## Calculated volume per atom and reflectance at 589 nm for crystals that contain calcium

This table gives 6 crystals that contain calcium with their volume per atom and reflectance at 589 nm, calculated in VASP with TM.

```
crystal       structure  volume per atom (Å³)  reflectance at 589 nm (%)
Ca4H7F            P-43m                 13.08                       11.3
CaHF       half-Heusler                 13.30                        7.3
CaH2           fluorite                 13.03                       12.9
Ca2ZrTiO6        P4/mmm                 12.85                       17.7
CaF2           fluorite                 13.46                        4.4
Ca4H3F5           P-43m                 13.35                        6.6
```

Volume per atom spans from 12.85 Å³ for Ca2ZrTiO6 to 13.46 Å³ for CaF2. Sorting by volume per atom gives the sequence by reflectance at 589 nm backwards.